The following table gives the mean nearest-neighbour distance, minimum optical phonon frequency, density and lattice parameter c for 13 crystals of the NiAs type. Every entry is the result of a PET-MAD-S 1.6 calculation performed with UPET.

```
crystal  mean nearest-neighbour distance (Å)  min. optical phonon at Γ (cm⁻¹)  density (g/cm³)  c (Å)
AlN                                   2.0322                           202.02              4.1  4.856
TiS                                   2.4795                           217.23              4.5  6.402
AlSn                                  2.8494                            89.97              5.2  5.606
TiAs                                  2.6059                           187.77              5.8  5.968
GaSn                                  2.9130                            81.50              6.5  5.835
InSn                                  3.0763                            75.22              6.7  6.569
NbSe                                  2.6475                           128.91              8.1  7.211
PdSe                                  2.6502                            82.82              8.3  5.800
SnPb                                  3.1918                            40.02              8.3  7.493
PdTe                                  2.8156                            61.99              8.9  5.758
RhSn                                  2.6760                           137.22              9.7  5.721
ThBi                                  3.2841                            77.72             10.3  7.736
AuSn                                  2.8384                            47.10             11.4  5.602
```

The minimum optical phonon frequency ranges from 40.02 cm⁻¹ for SnPb to 217.23 cm⁻¹ for TiS. On the whole, crystals with a higher minimum optical phonon frequency have a smaller mean nearest-neighbour distance, although there are exceptions.

A counterexample: GaSn (minimum optical phonon frequency 81.50 cm⁻¹, mean nearest-neighbour distance 2.9130 Å) and PdTe (minimum optical phonon frequency 61.99 cm⁻¹, mean nearest-neighbour distance 2.8156 Å). The minimum optical phonon frequency of GaSn is higher, yet its mean nearest-neighbour distance is larger. I find another exception in ThBi and AuSn. With a minimum optical phonon frequency of 77.72 cm⁻¹, ThBi exceeds AuSn (47.10 cm⁻¹), but the mean nearest-neighbour distance of ThBi, 3.2841 Å, is larger than the 2.8384 Å found for AuSn. Going down the group in the series AlSn 89.97 cm⁻¹, GaSn 81.50 cm⁻¹, InSn 75.22 cm⁻¹, I find that the minimum optical phonon frequency decreases at every step. Averaged over the 6 crystals that contain tin, the minimum optical phonon frequency is 78.50 cm⁻¹. For the remaining crystals the mean is 136.92 cm⁻¹.